In the following table, 10 crystals of space group Cmmm that contain oxygen are compared by their band gaps. These values come from calculations with LDA (VWN) in FLEUR MaX-R8.1. Before these calculations, the crystal structures were relaxed with PBEsol, which is another method. The mean atomic mass in the table is not a result of the calculations. It follows directly from the formula of each crystal.

```
crystal    mean atomic mass (u)  band gap (eV)
SiGeO4                    27.45            3.0
NbMnO4                    35.31            0.0
BaCaZr2O6                 45.59            3.1
TaPO4                     45.99            0.0
TiIrO4                    50.68            0.0
TaNbO4                    56.31            0.0
HfSnO4                    60.20            2.2
ZrHf3O8                   62.89            3.3
Ta2O5                     63.13            2.1
Hf3SnO8                   65.18            1.9
```

No clear tendency links the band gap to the mean atomic mass in these results. The 3 crystals that contain hafnium have a mean band gap of 2.5 eV, while the others have a mean band gap of 1.2 eV.